## Computed net spin moment per atom and volume per atom for crystals that contain manganese

Table 1 lists the net spin moment per atom and volume per atom of 10 crystals that contain manganese, calculated at the PBEsol level with VASP.

```
crystal    structure  net moment per atom (μB)  volume per atom (Å³)
CaMn       CsCl type                      1.91                  23.6
TaMn2AlO6      Fm-3m                      1.00                  10.9
MnCuAs          Pmm2                      0.95                  13.7
MnGaSe2I        P2/m                      0.92                  25.6
MgMn4CuO8      F-43m                      0.64                   9.7
Ba2MnMoO6      Fm-3m                      0.35                  12.9
Li2MnF6        P-3m1                      0.33                  10.1
HfMnSi2       Pmn2_1                      0.25                  14.0
Mn2GaAu       P4/mmm                      0.00                  14.5
MnCoSb         I-4m2                      0.00                  15.9
```

Comparing the net spin moment per atom with the volume per atom across the table reveals no clear trend.